With PBEsol in the unnamed plane-wave code, the density and mean nearest-neighbour distance were calculated for 20 crystals of space group P6_3/mmc. The results are listed in the table. The mean atomic mass was not calculated here. It is given by the chemical formula alone.

```
crystal    mean atomic mass (u)  density (g/cm³)  mean nearest-neighbour distance (Å)
Ru3W                        122           14.573                                2.672
HfAg3                       126           11.623                                2.898
TaMo2N3                      69           11.411                                2.174
VRh3                         90           11.300                                2.629
LiAg3                        83            8.558                                2.802
Ni3Si                        51            8.159                                2.426
LiAuSe                       94            8.050                                2.702
Al3Ir                        68            7.435                                2.505
In3Ni                       101            7.286                                2.579
BaRuO3                       57            7.225                                2.152
V2GaC                        46            6.577                                2.168
Ti3Sb                        66            6.437                                2.850
ZnO                          41            5.980                                1.969
InGeP                        73            5.795                                2.733
Al5Rh2                       49            5.378                                2.461
CaGa2                        60            4.869                                2.741
CuScO2                       35            4.655                                1.885
Mg2AlInO5                    30            4.383                                1.946
Mg2ZnO3                      27            4.026                                2.010
LiO                          11            2.385                                1.783
```

Crystals with a larger mean nearest-neighbour distance mostly have a higher mean atomic mass as well. This is a tendency, not a strict rule. Ti3Sb is an exception. Its mean nearest-neighbour distance is larger than that of In3Ni (2.850 Å against 2.579 Å). Yet its mean atomic mass, 66 u, is lower than that of In3Ni, 101 u.